Substitution energy, density of states near the Fermi level, change in volume per atom and distance to the site's neighbours of point defects in crystals that contain ruthenium

The table lists the substitution energy, density of states near the Fermi level, change in volume per atom and distance to the site's neighbours of 9 point defects in crystals that contain ruthenium. All values were calculated with PBEsol in the unnamed plane-wave code.

| crystal | crystal structure | defect | substitution energy (eV) | DOS within 0.4 eV of the Fermi level (states/eV per atom) | change in volume (%) | mean distance to neighbours (Å) |
|---|---|---|---|---|---|---|
| ThRu2Ge2 | I4/mmm | Bi-doped, cell of 25 atoms | 1.98 | 0.5 | 2.68 | 2.654 |
| RuO2 | P4_2/mnm | Ag-doped, cell of 24 atoms | 2.55 | 0.6 | 2.49 | 2.157 |
| Al3Ru2 | I4/mmm | Cd-doped, cell of 45 atoms | 2.33 | 0.4 | 0.98 | 2.813 |
| Al4NiPtIrRu | Pmmm | Ag-doped, cell of 32 atoms | 1.99 | 0.4 | 0.69 | 2.809 |
| Sr2RuO4 | I4/mmm | N-doped, cell of 35 atoms | 4.02 | 0.5 | 0.38 | 1.843 |
| Ru | hcp | Zn-doped, cell of 36 atoms | 0.56 | 0.8 | 0.07 | 2.691 |
| NbRu3 | P4/mmm | Ni-doped, −1.6% biaxial strain in the (001) plane, cell of 32 atoms | -0.35 | 1.0 | -0.40 | 2.687 |
| YAlRu3Si | P-6m2 | Sc-doped, cell of 36 atoms | 0.69 | 0.9 | -0.54 | 3.274 |
| Ru6WMo | P-6m2 | Co-doped, cell of 24 atoms | 0.06 | 0.9 | -0.98 | 2.665 |

The substitution energy and the density of states near the Fermi level tend to move in opposite directions. There may be exceptions. Compare Ag-doped RuO2 with Ag-doped Al4NiPtIrRu. Ag-doped RuO2 has a substitution energy of 2.55 eV, Ag-doped Al4NiPtIrRu one of 1.99 eV. Still, Ag-doped RuO2 has a higher density of states near the Fermi level, with 0.6 states/eV per atom against 0.4 states/eV per atom. Compare N-doped Sr2RuO4 with Cd-doped Al3Ru2. The substitution energy is 4.02 eV for N-doped Sr2RuO4 and 2.33 eV for Cd-doped Al3Ru2. N-doped Sr2RuO4 thus has the higher substitution energy. Its density of states near the Fermi level is nevertheless higher, with 0.5 states/eV per atom versus 0.4 states/eV per atom. This is another exception. Defects are treated as neutral. The reference for exchanged atoms is the pure elements.